Table of mean nearest-neighbour distance, work function and density of states near the Fermi level for films that contain thorium

The table below gives the mean nearest-neighbour distance, work function and density of states near the Fermi level of 9 films that contain thorium, calculated with PBEsol in the unnamed code.

<table>
<tr><th>crystal</th><th>crystal structure</th><th>film</th><th>mean nearest-neighbour distance (Å)</th><th>work function (eV)</th><th>DOS within 0.2 eV of the Fermi level (states/eV per atom)</th></tr>
<tr><td>ThPd2Si2(100)</td><td>–</td><td>10 Å, Pd at the surface</td><td>2.54</td><td>4.179</td><td>0.70</td></tr>
<tr><td>ThAl2(11-20)</td><td>P6/mmm</td><td>8.8 Å</td><td>2.79</td><td>4.128</td><td>0.82</td></tr>
<tr><td>Th3Cd4Hg2(11-20)</td><td>–</td><td>7 Å, Cd at the surface</td><td>3.01</td><td>3.982</td><td>1.08</td></tr>
<tr><td>ThLuAl6(11-20)</td><td>P-6m2</td><td>15.7 Å</td><td>2.81</td><td>3.840</td><td>0.47</td></tr>
<tr><td>Th2Ag(101)</td><td>–</td><td>9 Å, Ag at the surface</td><td>3.04</td><td>3.417</td><td>1.36</td></tr>
<tr><td>ThRh2(10-10)</td><td>P6_3/mmc</td><td>4.0 Å</td><td>2.60</td><td>3.391</td><td>1.00</td></tr>
<tr><td>Th4ZnAg(101)</td><td>–</td><td>9 Å, Zn at the surface</td><td>3.01</td><td>3.385</td><td>1.39</td></tr>
<tr><td>Th3HfNi4(100)</td><td>–</td><td>14 Å, Hf at the surface</td><td>2.66</td><td>3.334</td><td>1.02</td></tr>
<tr><td>Th2Al(101)</td><td>–</td><td>11 Å, Th at the surface</td><td>3.03</td><td>3.310</td><td>1.28</td></tr>
</table>

In most cases, going to a crystal with a larger mean nearest-neighbour distance also brings a higher density of states near the Fermi level. ThLuAl6(11-20) and ThRh2(10-10) run against this: ThLuAl6(11-20) has the larger mean nearest-neighbour distance (2.81 Å against 2.60 Å), yet its density of states near the Fermi level is lower (0.47 states/eV per atom against 1.00 states/eV per atom). Of all the crystals listed, Th4ZnAg(101) has the highest density of states near the Fermi level (1.39 states/eV per atom) and ThLuAl6(11-20) the lowest (0.47 states/eV per atom).